### Table of elastic constant C12, Poisson's ratio and elastic constant C11 for elemental crystals

These are my LDA results from VASP 6.6.1 for 11 elemental crystals, listing the elastic constant C12, Poisson's ratio and elastic constant C11 of each.

```
crystal       C12 (GPa)  Poisson's ratio  C11 (GPa)
Se (P3_221)          15             0.23      52.43
Fe (fcc)            263             0.26     507.20
Si (I4/mmm)          62             0.28     143.33
Sn (diamond)         35             0.28      67.17
Mn (fcc)            268             0.31     458.80
Li (fcc)             14             0.32      17.61
Mg (fcc)             35             0.33      49.31
Cu (fcc)            165             0.35     229.64
Ge (Pm-3m)           37             0.35     179.71
Pd (fcc)            204             0.38     272.68
Pb (fcc)             49             0.38      62.25
```

As far as I can tell, the Poisson's ratio doesn't follow the elastic constant C12 here, in either direction.